Results for crystals of two elements: calculated density and mean nearest-neighbour distance

The table below lists the density and mean nearest-neighbour distance of 9 crystals of two elements, calculated with r2SCAN in the unnamed plane-wave code. The column for mean atomic mass is derived from the chemical formulae rather than from the calculations.

| crystal | structure | mean atomic mass (u) | density (g/cm³) | mean nearest-neighbour distance (Å) |
|---|---|---|---|---|
| HfS2 | P4_2/nmc | 81 | 6.563 | 2.52 |
| NiSb2 | Pnnm | 101 | 7.916 | 2.54 |
| Sn2Te5 | C2/m | 125 | 5.639 | 2.88 |
| Sc3In | Cu3Au type | 62 | 4.476 | 3.20 |
| SrCa5 | C2/m | 48 | 1.765 | 3.96 |
| In6Se7 | P2_1/m | 96 | 6.011 | 2.73 |
| VGe | P2_13 | 62 | 7.230 | 2.45 |
| MgIn3 | I4/mmm | 92 | 6.293 | 3.22 |
| Al3Cu5 | Cmmm | 50 | 6.636 | 2.52 |

Crystals with a higher density tend to have a smaller mean nearest-neighbour distance, although the trend is not without exceptions. One departure from the trend concerns MgIn3 and Sn2Te5. With 6.293 g/cm³ against 5.639 g/cm³, MgIn3 has the higher density, but its mean nearest-neighbour distance (3.22 Å) is larger than that of Sn2Te5 (2.88 Å).